Films with (001) faces: ionisation energy and mean nearest-neighbour distance

Each row is one of 11 films with (001) faces. The columns hold ionisation energy and mean nearest-neighbour distance. The values come from r2SCAN+rVV10 calculations run in the unnamed code.

| crystal | crystal structure | film | ionisation energy (eV) | mean nearest-neighbour distance (Å) |
|---|---|---|---|---|
| CdO(001) | P4_2/mnm | 3.6 Å | 6.17 | 2.0619 |
| TaInO4(001) | P2/c | 10.3 Å | 7.05 | 1.9346 |
| MoPbO4(001) | I4_1/a | 6.2 Å | 7.35 | 1.8857 |
| PbS(001) | rock salt | 12.1 Å | 4.64 | 2.7126 |
| TiO2(001) | I4_1/amd | 12.0 Å | 6.44 | 1.9292 |
| MgNb2S4(001) | Pnnm | 5.0 Å | 4.61 | 2.3951 |
| NaMgF3(001) | Pnma | 10.7 Å | 8.42 | 2.0097 |
| ZnMoO4(001) | P2/c | 7.3 Å | 7.91 | 1.8186 |
| BaMoO4(001) | I4_1/a | 12.6 Å | 7.13 | 1.9265 |
| BeO(001) | P4_2/mnm | 12.1 Å | 7.30 | 1.5855 |
| NbNiO4(001) | P2/c | 9.9 Å | 7.57 | 1.8579 |

The ionisation energy ranges from 4.61 eV for MgNb2S4(001) to 8.42 eV for NaMgF3(001). Crystals with a larger mean nearest-neighbour distance mostly have a lower ionisation energy. NaMgF3(001) and BeO(001) are one exception to this. The mean nearest-neighbour distance of NaMgF3(001) is larger (2.0097 Å against 1.5855 Å). Its ionisation energy is higher (8.42 eV against 7.30 eV). For the 8 crystals that contain oxygen, the ionisation energy averages 7.12 eV. For all others it averages 5.89 eV.